## Work function, density of states near the Fermi level and mean nearest-neighbour distance of films with (010) faces

What follows is a table of 13 films with (010) faces together with their work function, density of states near the Fermi level and mean nearest-neighbour distance, each value calculated with PBE in GPAW 26.7.0.

```
crystal          crystal structure                    film  work function (eV)  DOS within 0.2 eV of the Fermi level (states/eV per atom)  mean nearest-neighbour distance (Å)
ZrTa4C5(010)                  Immm                   9.0 Å                3.43                                                        0.3                                 2.17
Ni2SiGe(010)                Pmc2_1                  17.2 Å                4.33                                                        0.4                                 2.31
AlCuPt(010)                   Ima2                   6.5 Å                4.62                                                        0.4                                 2.42
W2SiGe3(010)                  Amm2                   9.4 Å                4.42                                                        0.6                                 2.57
CrFeTe2(010)                  Imm2                   5.7 Å                4.64                                                        0.7                                 2.61
TiAl4Cu(010)                  Amm2                   7.9 Å                4.12                                                        0.6                                 2.63
TiSi(010)                     Cmmm                  12.6 Å                3.58                                                        0.7                                 2.64
NbV(010)                         –  14 Å, V at the surface                4.45                                                        1.5                                 2.65
TiAl6Mo(010)                  C2/m                   5.7 Å                4.39                                                        0.6                                 2.67
CuAg2Sn(010)                P2_1/m                   9.3 Å                4.48                                                        0.3                                 2.75
ZrGa2(010)                    Cmmm                  19.5 Å                3.91                                                        0.4                                 2.80
CaZrGa2Pb2(010)               Amm2                   6.5 Å                3.91                                                        0.6                                 2.93
Te(010)                      Pm-3m                  11.4 Å                4.66                                                        0.5                                 3.11
```

Within this set of crystals, the mean nearest-neighbour distance does not depend on the work function in any evident manner.